The table below lists the volume per atom, minimum optical phonon frequency, maximum zone-centre phonon frequency without LO shift and Young's modulus of 10 crystals of space group Cm that contain selenium, all calculated with SevenNet-0+D3(BJ) in SevenNet 0.13.0.

| crystal | volume per atom (Å³) | min. optical phonon at Γ (cm⁻¹) | max. phonon at Γ, no LO shift (cm⁻¹) | Young's modulus (GPa) |
|---|---|---|---|---|
| ZrHf2Se4S2 | 23.2 | 54 | 294.94 | 53.27 |
| Hf3SeS5 | 21.8 | 51 | 333.02 | 63.68 |
| AlGaSe3 | 22.2 | 51 | 384.62 | 51.35 |
| Ga4SeS3 | 22.4 | 48 | 323.73 | 34.53 |
| Sn3Se4S2 | 23.9 | 40 | 261.00 | 38.60 |
| Zn5HgSe2S4 | 21.5 | 33 | 286.87 | 60.52 |
| Ga2In2SeS3 | 24.7 | 33 | 314.49 | 35.87 |
| GaIn3Se4 | 28.6 | 32 | 250.73 | 33.92 |
| Mn2Cd2Te3Se | 30.9 | 28 | 219.71 | 23.23 |
| GaIn3TeSe3 | 29.7 | 23 | 239.87 | 29.15 |

- The Young's modulus is highest for Hf3SeS5 (63.68 GPa) and lowest for Mn2Cd2Te3Se (23.23 GPa).
- As a rough guide, the crystals whose Young's modulus is higher are mostly the ones whose volume per atom is smaller.
- Compare Sn3Se4S2 with Ga4SeS3: the Young's modulus is 38.60 GPa for Sn3Se4S2 and 34.53 GPa for Ga4SeS3, so Sn3Se4S2 has the higher Young's modulus. Even so, its volume per atom of 23.9 Å³ is larger than the 22.4 Å³ of Ga4SeS3.